The table below lists the maximum gap near the Fermi level, substitution energy and maximum atomic spin moment of 6 point defects in crystals that contain zinc, all calculated with r2SCAN in VASP.

\begin{tabular}{lrrrrr}
\hline
crystal & crystal structure & defect & max. gap near the Fermi level (eV) & substitution energy (eV) & max. spin moment of an atom (μB) \\
\hline
MgZnSiO4 & Imma & B-doped, cell of 56 atoms & 3.523 & 3.924 & 0.103 \\
Zn5Cd2Se2S5 & R3m & Sb-doped, cell of 42 atoms & 0.651 & 3.172 & 0.257 \\
Zn2GaNO2 & Cmc2\_1 & Cd-doped, cell of 36 atoms & 0.786 & 3.965 & 0.275 \\
MgZnSe2 & P3m1 & Cu-doped, cell of 36 atoms & 1.910 & 1.987 & 0.340 \\
ZnTe & zinc blende & Re-doped, cell of 32 atoms & 0.633 & 4.715 & 0.686 \\
Cu2ZnSnS4 & I-4 & Mn-doped, cell of 32 atoms & 0.452 & -0.265 & 4.290 \\
\hline
\end{tabular}

Of all the entries, B-doped MgZnSiO4 has the largest maximum gap near the Fermi level, at 3.523 eV, and Mn-doped Cu2ZnSnS4 has the smallest, at 0.452 eV. Crystals with a larger maximum atomic spin moment tend to have a smaller maximum gap near the Fermi level, though this is a tendency and not a strict rule. An exception to watch for is Cu-doped MgZnSe2. Its maximum atomic spin moment of 0.340 μB is above the 0.257 μB of Sb-doped Zn5Cd2Se2S5, and still its maximum gap near the Fermi level (1.910 eV) is larger than that of Sb-doped Zn5Cd2Se2S5 (0.651 eV). The defects are neutral, and their energies are for atoms exchanged with the pure elements.